**Results for crystals with the rock-salt structure that contain oxygen: mean nearest-neighbour distance, density of states near the Fermi level and Fermi velocity**

The table lists the mean nearest-neighbour distance, density of states near the Fermi level and Fermi velocity of 7 crystals with the rock-salt structure that contain oxygen, calculated with PBE in GPAW. The mean atomic mass is not a calculated result. It follows from the chemical formula.

```
crystal  mean atomic mass (u)  mean nearest-neighbour distance (Å)  DOS within 0.2 eV of the Fermi level (states/eV per atom)  mean Fermi velocity (×10⁵ m/s)
TiO                        32                                 2.14                                                        0.6                            5.55
VO                         33                                 2.10                                                        1.3                            4.12
FeO                        36                                 2.16                                                        0.7                            3.04
NiO                        37                                 2.11                                                        0.5                            2.85
CuO                        40                                 2.13                                                        0.8                            4.49
PdO                        61                                 2.27                                                        0.7                            6.29
LaO                        77                                 2.58                                                        0.5                            6.82
```

Crystals with a higher Fermi velocity mostly have a larger mean nearest-neighbour distance as well. The tendency does not hold for CuO and FeO. Although CuO has the higher Fermi velocity, 4.49 ×10⁵ m/s against 3.04 ×10⁵ m/s, its mean nearest-neighbour distance of 2.13 Å is smaller than the 2.16 Å of FeO. The mean nearest-neighbour distance is largest for LaO, at 2.58 Å, and smallest for VO, at 2.10 Å.